# Crystals that contain magnesium: calculated volume per atom and effective hole mass

Using SIESTA 5.4.2 with PBEsol+D3, I calculated the volume per atom and effective hole mass of 10 crystals that contain magnesium, as listed below.

```
crystal,volume per atom (Å³),hole mass (mₑ)
Mg3Zn3SeO5 (R32),12.946,0.760
Mg2HgSe2S (I-4m2),25.290,0.365
SrMgO4 (I422),11.453,1.380
MgCd2Se3 (P3m1),27.019,0.269
Mg3PbF8 (Pm-3m),11.903,1.944
Ca2MgZnI2N2 (Cmm2),23.743,1.860
Mg4TeSe3 (P-43m),27.585,0.474
Mg5Se2S3 (R3m),23.896,0.713
Mg2HgTe2Se (I-4m2),30.928,0.259
MgGeN2 (Pna2_1),11.879,0.567
```

Mg2HgTe2Se had the largest volume per atom in the table (30.928 Å³), and SrMgO4 had the smallest volume per atom (11.453 Å³). There was a general tendency for a larger volume per atom to go with a smaller effective hole mass. This did not hold for Ca2MgZnI2N2 compared with MgGeN2. With a larger volume per atom of 23.743 Å³ against 11.879 Å³, Ca2MgZnI2N2 still had a larger effective hole mass, 1.860 mₑ against 0.567 mₑ. The 6 crystals that contain selenium had a mean volume per atom of 24.611 Å³, against 14.744 Å³ for the rest. Mg3PbF8 and MgGeN2 had nearly the same volume per atom (11.903 Å³ and 11.879 Å³) but clearly different effective hole mass: 1.944 mₑ against 0.567 mₑ.